This table holds calculated band gap and effective electron mass for 9 crystals that contain barium. The method is LDA, and the program is SIESTA 5.4.2. The crystal structures were relaxed beforehand with PBE, a different method from the one used here. The mean atomic mass is read off the formula. It is not an output of the calculations.

```
crystal        structure  mean atomic mass (u)  band gap (eV)  electron mass (mₑ)
Ba4Zr2Hf2S11O     I4/mmm                 72.87          0.397                0.22
Ba7CaHf8O24        Pm-3m                 70.33          3.362                0.46
Ba2ZrHfSO5          Imma                 65.64          2.251                0.50
Ba2CaTi3O9        P4/mmm                 40.16          1.658                0.56
BaTiO3              P4mm                 46.64          1.685                0.61
BaZr2PbO6           Pmm2                 62.30          3.154                0.66
BaTiAl2O6         P4/mmm                 33.52          0.367                0.90
BaCaCl2F2           R-3m                 47.72          3.032                0.90
BaPt2S3         P4_12_12                103.95          0.789                0.98
```

The band gap ranges from 0.367 eV for BaTiAl2O6 up to 3.362 eV for Ba7CaHf8O24. The band gap and the effective electron mass vary here without any clear connection.